# Values of volume per atom, maximum zone-centre phonon frequency without LO shift and Poisson's ratio calculated for crystals of space group Amm2 that contain nickel

Below are the volume per atom, maximum zone-centre phonon frequency without LO shift and Poisson's ratio of 15 crystals of space group Amm2 that contain nickel, obtained from EAM calculations in LAMMPS 22 Jul 2025.

```
crystal      volume per atom (Å³)  max. phonon at Γ, no LO shift (cm⁻¹)  Poisson's ratio
CoNi3Pd2                     12.4                                   268             0.34
Fe6Co2NiPt3                  11.9                                   277             0.38
Fe2Ni4PdPt                   11.9                                   281             0.36
CoNi2Pd3                     13.2                                   242             0.37
Fe9NiPdPt                    12.1                                   267             0.37
Fe2CoNiPd2                   12.7                                   259             0.36
Fe3CoNiPd                    12.1                                   269             0.36
Fe2CoNi2Pd3                  12.8                                   258             0.36
Fe2Co2NiPt                   11.5                                   324             0.35
FeCoNi                       11.2                                   303             0.34
Co2NiPt                      11.6                                   299             0.37
Fe6CoNi                      11.6                                   315             0.32
Fe2Ni2Pd3Pt                  13.1                                   248             0.36
Fe3NiPdPt                    12.4                                   260             0.36
Fe3CoNiPt                    11.6                                   284             0.38
```

The maximum zone-centre phonon frequency without LO shift broadly decreases as the volume per atom increases across the table. One departure from this trend concerns CoNi3Pd2 and Fe9NiPdPt. Although the volume per atom of CoNi3Pd2 is larger (12.4 Å³ versus 12.1 Å³), its maximum zone-centre phonon frequency without LO shift is higher (268 cm⁻¹ versus 267 cm⁻¹).

These calculations say nothing about whether each crystal can be made. Some of them exist only on paper.